## Mean nearest-neighbour distance, minimum direct gap and density of crystals that contain sulfur

Here are 15 crystals that contain sulfur together with their mean nearest-neighbour distance, minimum direct gap and density. These values are calculated, not measured: the method is r2SCAN+rVV10, and the program is VASP 6.6.1. Unlike the other columns, the mean atomic mass was not calculated with the method above but worked out from the formula.

```
crystal            mean atomic mass (u)  mean nearest-neighbour distance (Å)  minimum direct gap (eV)  density (g/cm³)
HS (P4_12_12)                        17                                1.356                    3.986              1.7
BS (P-3m1)                           21                                1.823                    3.446              2.6
AlGaAg2S4 (I-4)                      55                                2.328                    2.020              4.3
WS2 (R3m)                            83                                2.405                    1.989              7.6
HfSeS (P3m1)                         97                                2.580                    1.938              6.8
Ga2SeS (R3m)                         63                                2.396                    1.747              4.5
WMo3S8 (P-6m2)                       61                                2.404                    1.617              5.6
HfPtS4 (P-3m1)                       84                                2.462                    1.596              6.7
Hf5Se7S3 (P3m1)                     103                                2.615                    1.508              7.0
CdS (NiAs type)                      72                                2.733                    1.256              5.9
HfPtS4 (P2/m)                        84                                2.440                    1.196              6.7
Cd2SeS (P4/nmm)                      84                                2.711                    1.041              6.5
ZrHfSe2S2 (P-3m1)                    82                                2.616                    1.033              5.7
GeSb2Te3S (R3m)                     104                                2.898                    0.426              5.9
Sn4TeS7 (R3m)                        69                                2.633                    0.319              4.8
```

As a rule, mean atomic mass and density move together in this table. A higher mean atomic mass tends to come with a higher density, though not in every case. Compare GeSb2Te3S and WS2. GeSb2Te3S has the higher mean atomic mass, 104 u against 83 u. But its density, 5.9 g/cm³, is lower than the 7.6 g/cm³ of WS2. Although its atoms are heavier, GeSb2Te3S is the less dense of the two, because they take up more room: 29.2 Å³ per atom against 18.1 Å³ for WS2. Splitting the table helps here. The 5 crystals that contain hafnium average 6.6 g/cm³ in density, while the rest average 4.9 g/cm³.